A table of surface energy, mean nearest-neighbour distance and density of states near the Fermi level for films that contain palladium

Using PBE in VASP, we calculated the surface energy, mean nearest-neighbour distance and density of states near the Fermi level of 13 films that contain palladium, and the results are listed below.

```
crystal            crystal structure    film  surface energy (J/m²)  mean nearest-neighbour distance (Å)  DOS within 0.2 eV of the Fermi level (states/eV per atom)
Mg4ZnPd(100)                    C2/m  10.0 Å                   0.70                                2.775                                                        0.3
PdBi2(100)                    I4/mmm   8.4 Å                   0.52                                2.891                                                        0.5
PdSb2(001)                      Pa-3   9.8 Å                   0.50                                2.661                                                        0.4
LaPd2Si2(100)                 I4/mmm   8.6 Å                   1.30                                2.577                                                        0.6
Pd2Ir2SiGe(11-20)               P3m1   6.2 Å                   1.46                                2.434                                                        0.5
NiPdGe(010)                     Amm2  16.6 Å                   1.50                                2.407                                                        0.4
LaPd2Sb2(100)                 P4/nmm   7.1 Å                   0.76                                2.777                                                        0.6
VNiPd(110)                      Imm2   8.6 Å                   1.96                                2.474                                                        1.3
AlNiPdBi(110)                 Pmn2_1  10.5 Å                   0.81                                2.536                                                        0.4
Ni2Pd(10-10)               CdI2 type   6.9 Å                   1.76                                2.452                                                        1.7
Ti2Pd3(001)                     Cmcm   4.6 Å                   1.46                                2.535                                                        0.9
PdRuSi4(11-20)                  R-3m   4.0 Å                   1.04                                2.418                                                        0.3
Cu2Pd5(100)                     C2/m   5.5 Å                   1.53                                2.619                                                        1.4
```

For mean nearest-neighbour distance, the extremes are PdBi2(100) (2.891 Å), with the largest value, and NiPdGe(010) (2.407 Å), with the smallest value. Crystals with a larger mean nearest-neighbour distance tend to have a lower surface energy, though there are exceptions. Exceptions exist. For Cu2Pd5(100), the mean nearest-neighbour distance is 2.619 Å and the surface energy 1.53 J/m², for PdRuSi4(11-20) they are 2.418 Å and 1.04 J/m², so the mean nearest-neighbour distance of Cu2Pd5(100) is larger while its surface energy is higher. A further exception is VNiPd(110) compared with NiPdGe(010). Its mean nearest-neighbour distance is larger, 2.474 Å against 2.407 Å, but its surface energy of 1.96 J/m² is higher than the 1.50 J/m² of NiPdGe(010). The mean nearest-neighbour distance of AlNiPdBi(110) is 2.536 Å, almost the same as the 2.535 Å of Ti2Pd3(001). Their surface energy values are clearly apart, though, at 0.81 J/m² and 1.46 J/m².